### Work function and density of states near the Fermi level of films that contain aluminium

The values in the following table, the work function and density of states near the Fermi level of 13 films that contain aluminium, were obtained from r2SCAN+SOC calculations in the unnamed plane-wave code. Before these calculations, the structures were relaxed with PBEsol, which is not the method used for the values themselves.

| crystal | crystal structure | film | work function (eV) | DOS within 0.2 eV of the Fermi level (states/eV per atom) |
|---|---|---|---|---|
| Ti6Al5Ga(001) | C2/m | 5.9 Å | 4.17 | 1.137 |
| Th8Sc2Al5(101) | – | 11 Å, Sc at the surface | 3.43 | 1.075 |
| La2Al2I(11-20) | P6_3/mmc | 6.5 Å | 3.32 | 0.784 |
| Th2AlCu3(10-11) | – | 10 Å, Al at the surface | 3.43 | 0.630 |
| TiAlRu2(110) | Heusler | 8.5 Å | 4.60 | 0.626 |
| Ta10Al2B3P5(11-20) | – | 8 Å, Al at the surface | 4.74 | 0.569 |
| Al4CuW(110) | Cmme | 4.5 Å | 4.37 | 0.533 |
| Al2RhOs(110) | Heusler | 12.7 Å | 4.87 | 0.468 |
| Al2Sn(0001) | P6_222 | 13.0 Å | 4.04 | 0.439 |
| MgAl5(010) | – | 7 Å, Al at the surface | 3.94 | 0.439 |
| MgAl3In2(010) | – | 7 Å, In at the surface | 3.84 | 0.415 |
| MgAl3Si2(010) | – | 7 Å, Si at the surface | 3.88 | 0.331 |
| Al2CuAg(11-20) | P-6m2 | 8.5 Å | 4.20 | 0.324 |

The highest density of states near the Fermi level belongs to Ti6Al5Ga(001) (1.137 states/eV per atom) and the lowest to Al2CuAg(11-20) (0.324 states/eV per atom). The density of states near the Fermi level does not follow the work function in any clear way here. The comparison of Ti6Al5Ga(001) with Al2CuAg(11-20) shows that a similar work function (4.17 eV and 4.20 eV) does not imply a similar density of states near the Fermi level (1.137 states/eV per atom and 0.324 states/eV per atom).